Here we have 15 oxygen vacancies, and the table gives their gap between filled and empty levels and defect formation energy as we calculate them with PBEsol in VASP 6.6.1.

\begin{tabular}{lrrrr}
\hline
crystal & crystal structure & defect & gap between filled and empty levels (eV) & defect formation energy (eV) \\
\hline
SiO2 & P3\_221 & O vacancy, cell of 26 atoms & 5.524 & 1.1 \\
SiCO4 & P2\_1 & O vacancy (site 2 of 4), cell of 23 atoms & 5.402 & 4.5 \\
Na2Zn2O3 & P2\_1/c & O vacancy (3-fold site), cell of 27 atoms & 1.614 & 3.7 \\
YScTa2O8 & P2 & O vacancy (next to 1 Sc, 1 Ta and 1 Y), cell of 23 atoms & 0.754 & 6.9 \\
SnSiO4 & P-42\_1m & O vacancy (4-fold site), cell of 23 atoms & 2.514 & 4.0 \\
Si2GeSnO8 & Imm2 & O vacancy (site 3 of 4), cell of 35 atoms & 2.005 & 5.0 \\
SrMoSnO6 & P312 & O vacancy, cell of 26 atoms & 0.737 & 3.9 \\
Ti2AlCuO6 & R3 & O vacancy (site 1 of 2), cell of 39 atoms & 0.869 & 5.1 \\
CsNbWO6 & Imma & O vacancy (next to 2 Nb), cell of 35 atoms & 0.000 & 5.5 \\
NaTi2BiO6 & P4mm & O vacancy (4-fold site), cell of 29 atoms & 0.883 & 4.3 \\
Hf2TiVO8 & Pm & O vacancy (site 6 of 8), cell of 23 atoms & 0.200 & 6.4 \\
Rb3As5O9 & P31m & O vacancy (2-fold site), cell of 33 atoms & 1.200 & 3.5 \\
Y2O3 & P-3m1 & O vacancy (6-fold site), cell of 29 atoms & 1.226 & 0.2 \\
Hf3TiO8 & P-43m & O vacancy (3-fold site), cell of 23 atoms & 0.215 & 6.2 \\
Be5SO4 & R3m & O vacancy (site 3 of 4), cell of 39 atoms & 0.683 & 7.4 \\
\hline
\end{tabular}

Defect formation energy and gap between filled and empty levels tend to pull in opposite directions here: a higher defect formation energy usually comes with a smaller gap between filled and empty levels. The O vacancy in SiCO4 breaks this: its defect formation energy is 4.5 eV against 3.5 eV for the O vacancy in Rb3As5O9, so it has the higher defect formation energy, yet its gap between filled and empty levels of 5.402 eV is larger than the 1.200 eV of the O vacancy in Rb3As5O9.

The same thing happens with the O vacancy in Si2GeSnO8 and the O vacancy in SrMoSnO6. Going from the O vacancy in SrMoSnO6 to the O vacancy in Si2GeSnO8, the defect formation energy rises from 3.9 eV to 5.0 eV, and still the gap between filled and empty levels of the O vacancy in Si2GeSnO8, at 2.005 eV, is larger than the 0.737 eV of the O vacancy in SrMoSnO6. The defect formation energy runs from 0.2 eV for the O vacancy in Y2O3 up to 7.4 eV for the O vacancy in Be5SO4.